Listed below are longitudinal speed of sound and minimum optical phonon frequency of 15 crystals that contain titanium. All values were calculated with SevenNet-l3i5 using SevenNet.

```
crystal     structure  longitudinal speed of sound (km/s)  min. optical phonon at Γ (cm⁻¹)
HfTi2WO8         Pmmm                                6.71                             −236
Ba2TiRuO6      P4/mmm                                6.39                             −212
Sr3ZrTi2O9      P-3m1                                7.44                              −70
BaSrHfTiO6      F-43m                                6.55                              −36
TiCdCu2Se4      I-42m                                3.81                               40
Ti3Co8Mo          R3m                                6.26                               45
HfTi4CrN6        P3m1                                6.89                               58
TiAlAs2         P-4m2                                4.74                               61
NaLaTiO4         I4mm                                6.52                               63
Sr2HfTiO6        Amm2                                6.19                               70
Hf2TiNb2C5        R3m                                7.21                               81
Hf2TiC2N        P-3m1                                6.42                               98
TiNiSi4          R-3m                                6.32                              138
Ti2VCN2          I4mm                                9.13                              153
TiMoN            P3m1                                7.36                              167
```

Minimum optical phonon frequency and longitudinal speed of sound show no clear relation in this table. Mean longitudinal speed of sound: 7.59 km/s for the 3 crystals that contain carbon, 6.26 km/s for the others.

Where the phonon table shows a negative frequency, the frequency is imaginary and the structure is not stable in this form.